## Density of states near the Fermi level, volume per atom and density for a set of crystals of space group P3m1 that contain silver

We calculated the density of states near the Fermi level, volume per atom and density of 6 crystals of space group P3m1 that contain silver with RPBE in SIESTA, and the table summarizes the results. Unlike the other columns, the mean atomic mass follows from the chemical formula and needs no calculation.

| crystal | DOS within 0.2 eV of the Fermi level (states/eV per atom) | volume per atom (Å³) | mean atomic mass (u) | density (g/cm³) |
|---|---|---|---|---|
| CuAg2Bi | 0.377 | 21.494 | 122.1 | 9.4 |
| CuAg2Sn | 0.359 | 19.590 | 99.5 | 8.4 |
| InCuAg2 | 0.269 | 18.899 | 98.5 | 8.7 |
| InCuAg | 0.281 | 18.704 | 95.4 | 8.5 |
| Rb5Ag3 | 0.400 | 57.046 | 93.9 | 2.7 |
| AlCuAg2 | 0.210 | 16.441 | 76.6 | 7.7 |

The density is highest for CuAg2Bi (9.4 g/cm³) and lowest for Rb5Ag3 (2.7 g/cm³). The density and the mean atomic mass tend to go together in this table: a higher density usually comes with a higher mean atomic mass. InCuAg2 and CuAg2Sn go against this trend. InCuAg2 has the higher density of the two (8.7 g/cm³ against 8.4 g/cm³), yet its mean atomic mass (98.5 u) is lower than that of CuAg2Sn (99.5 u).